Crystals of space group P4/mmm that contain chlorine compared by formation energy, band gap, density and mean nearest-neighbour distance

The table lists formation energy, band gap, density and mean nearest-neighbour distance for 9 crystals of space group P4/mmm that contain chlorine, all calculated at the PBEsol level with Quantum ESPRESSO.

| crystal | formation energy (eV/atom) | band gap (eV) | density (g/cm³) | mean nearest-neighbour distance (Å) |
|---|---|---|---|---|
| ScP2S4Cl | -0.56 | 0.00 | 2.543 | 2.35 |
| LiAgCl2 | -1.13 | 1.17 | 4.044 | 2.67 |
| K2PtCl4 | -1.39 | 1.84 | 3.489 | 2.55 |
| Cs2PtCl4 | -1.43 | 2.09 | 4.023 | 2.64 |
| Sc2PCl3 | -1.67 | 0.00 | 2.877 | 2.50 |
| Cs3LiIBrCl2 | -1.69 | 3.44 | 3.328 | 3.35 |
| Cs3NaIBrCl2 | -1.76 | 3.59 | 3.357 | 3.39 |
| Cs3KIBrCl2 | -1.86 | 4.10 | 3.347 | 3.47 |
| Cs3RbIBrCl2 | -1.87 | 4.14 | 3.490 | 3.52 |

The band gap climbs steadily down the group in Cs3LiIBrCl2 3.44 eV, Cs3NaIBrCl2 3.59 eV, Cs3KIBrCl2 4.10 eV, Cs3RbIBrCl2 4.14 eV. Crystals with a larger mean nearest-neighbour distance mostly have a larger band gap as well, though not in every case.

LiAgCl2 and K2PtCl4 go against this: LiAgCl2 has the larger mean nearest-neighbour distance (2.67 Å against 2.55 Å), yet its band gap is smaller, 1.17 eV against 1.84 eV. Averaged over the 4 crystals that contain bromine, the band gap is 3.82 eV, against 1.02 eV for the rest.

Band gaps calculated with PBEsol are usually smaller than measured ones.